The table below holds 9 oxygen vacancies in crystals that contain oxygen. Its columns give the defect formation energy and gap between filled and empty levels. The values come from calculations with PBE in VASP 6.6.1.

| crystal | crystal structure | defect | defect formation energy (eV) | gap between filled and empty levels (eV) |
|---|---|---|---|---|
| Sc2ZnO4 | R3m | O vacancy (next to 3 Sc), cell of 27 atoms | 5.97 | 0.77 |
| Ta3NbO10 | Pm | O vacancy (site 3 of 10), cell of 27 atoms | 5.58 | 0.56 |
| MgZnGa4O8 | F-43m | O vacancy (next to 3 Ga and 1 Mg), cell of 27 atoms | 5.24 | 1.21 |
| V2Mn2O7 | C2/m | O vacancy (3-fold site), cell of 32 atoms | 4.27 | 0.00 |
| MgZn2O3 | Cm | O vacancy (site 2 of 6), cell of 23 atoms | 4.08 | 1.35 |
| CaH2O2 | – | O vacancy, sheet, cell of 34 atoms | 4.05 | 3.10 |
| HfSn3O8 | Pmmm | O vacancy (site 4 of 4), cell of 23 atoms | 3.96 | 0.82 |
| ZnH2O2 | – | O vacancy, sheet, cell of 34 atoms | 3.35 | 2.37 |
| GeO2 | P4_32_12 | O vacancy, cell of 23 atoms | 2.93 | 3.43 |

The defect formation energy is highest for the O vacancy in Sc2ZnO4 (5.97 eV). It is lowest for the O vacancy in GeO2 (2.93 eV). Crystals with a higher defect formation energy mostly have a smaller gap between filled and empty levels. This is a tendency, not a strict rule. An exception appears with the O vacancy in Sc2ZnO4 and the O vacancy in V2Mn2O7. Of the two, the O vacancy in Sc2ZnO4 has the higher defect formation energy: 5.97 eV versus 4.27 eV. Its gap between filled and empty levels, however, is larger: 0.77 eV versus 0.00 eV. Likewise, compare the O vacancy in MgZn2O3 with the O vacancy in HfSn3O8. The defect formation energy of the O vacancy in MgZn2O3 is 4.08 eV, and that of the O vacancy in HfSn3O8 is 3.96 eV. The higher defect formation energy belongs to the O vacancy in MgZn2O3. The gap between filled and empty levels of the O vacancy in MgZn2O3 is nevertheless larger, with 1.35 eV against 0.82 eV. The O vacancy in MgZn2O3 and the O vacancy in CaH2O2 have nearly the same defect formation energy: 4.08 eV and 4.05 eV. Their gap between filled and empty levels differs clearly: 1.35 eV against 3.10 eV. The defect energies use the pure elements as the source and sink of atoms. The defects themselves are neutral.